Table of electronic permittivity and band gap for crystals that contain lithium

In the following table you will find 9 crystals that contain lithium together with their electronic permittivity and band gap. All of these numbers were calculated with PBEsol in Quantum ESPRESSO. For the structures themselves I relied on a prior relaxation with PBE.

```
crystal              electronic relative permittivity  band gap (eV)
LiI (wurtzite)                                   3.19           4.21
Li2HfF6 (P-31m)                                  2.27           7.64
LiCl (wurtzite)                                  2.49           5.74
Li2PtH4 (I4/mmm)                                 4.82           1.80
LiNbO2 (P6_3/mmc)                                8.62           1.62
NaLiPtH4 (I-4m2)                                 4.01           2.09
NaLi3F4 (Pm-3m)                                  2.01           7.46
LiNbO3 (R3m)                                     4.81           2.78
Li2S (antifluorite)                              3.95           3.22
```

On the whole, the band gap is smaller where the electronic permittivity is higher, though not in every case. The tendency does not hold for Li2HfF6 and NaLi3F4. The electronic permittivity of Li2HfF6 is 2.27 and that of NaLi3F4 is 2.01, but the band gap of Li2HfF6, 7.64 eV, is larger than the 7.46 eV of NaLi3F4. The band gap ranges from 1.62 eV for LiNbO2 to 7.64 eV for Li2HfF6.